## Calculated electron affinity, band gap, surface energy and mean nearest-neighbour distance for films that contain gallium

Using Quantum ESPRESSO with PBEsol, we computed the electron affinity, band gap, surface energy and mean nearest-neighbour distance of 9 films that contain gallium. The results are listed in the table.

```
crystal         crystal structure    film  electron affinity (eV)  band gap (eV)  surface energy (J/m²)  mean nearest-neighbour distance (Å)
GaIn2As3(100)               I-4m2   4.2 Å                   3.948            1.1                    0.5                                 2.51
GaP(110)              zinc blende  17.3 Å                   4.333            1.0                    0.9                                 2.34
GaAlN2(110)                P4/mmm  14.5 Å                   3.665            0.7                    1.2                                 2.05
Sc2GaN3(10-10)              P-3m1   8.1 Å                   3.433            0.8                    2.9                                 2.02
ScGaN2(100)                Pmn2_1   5.0 Å                   2.681            1.8                    1.6                                 1.92
GaN(110)              zinc blende  11.1 Å                   4.238            1.6                    2.0                                 1.91
GaInO3(100)                  C2/m  19.0 Å                   4.973            1.7                    0.5                                 1.90
Ga2InN3(100)               Cmc2_1   5.0 Å                   4.823            1.2                    1.8                                 1.90
LiGaO2(11-20)                R-3m   4.4 Å                   3.477            2.0                    1.7                                 1.89
```

When the crystals were compared, those with a larger band gap mostly had a smaller mean nearest-neighbour distance. An exception to this was ScGaN2(100): its band gap (1.8 eV) was larger than that of Ga2InN3(100) (1.2 eV), but its mean nearest-neighbour distance (1.92 Å) was larger than that of Ga2InN3(100) (1.90 Å). LiGaO2(11-20) came out with the largest band gap, 2.0 eV, and GaAlN2(110) with the smallest band gap, 0.7 eV.